For 10 crystals that contain tellurium, the band gap, Young's modulus and volume per atom below were calculated with PBEsol using VASP 6.6.1.

| crystal | structure | band gap (eV) | Young's modulus (GPa) | volume per atom (Å³) |
|---|---|---|---|---|
| Mg5Te4Se | I-4 | 2.285 | 33 | 31.8 |
| Mg3Te2Se | Imm2 | 2.050 | 34 | 30.8 |
| NaLiZn3Te4 | P-43m | 1.264 | 43 | 27.1 |
| Mg2AlAuTe4 | I-42m | 1.141 | 39 | 31.3 |
| Zn2AlAuTe4 | I-42m | 0.736 | 58 | 28.7 |
| SnPb4Te5 | I4/mmm | 0.405 | 69 | 33.0 |
| Cd4Te3Se | Amm2 | 0.337 | 39 | 32.7 |
| Ga2TeS | R-3m | 0.000 | 58 | 20.8 |
| Hg6Te3Se2S | P3m1 | 0.000 | 38 | 31.1 |
| AlInTe2 | Pnma | 0.000 | 29 | 30.4 |

The band gap shows no clear dependence on the Young's modulus in these data. Averaged over the 4 crystals that contain selenium, the Young's modulus is 36 GPa. Over the others it is 49 GPa.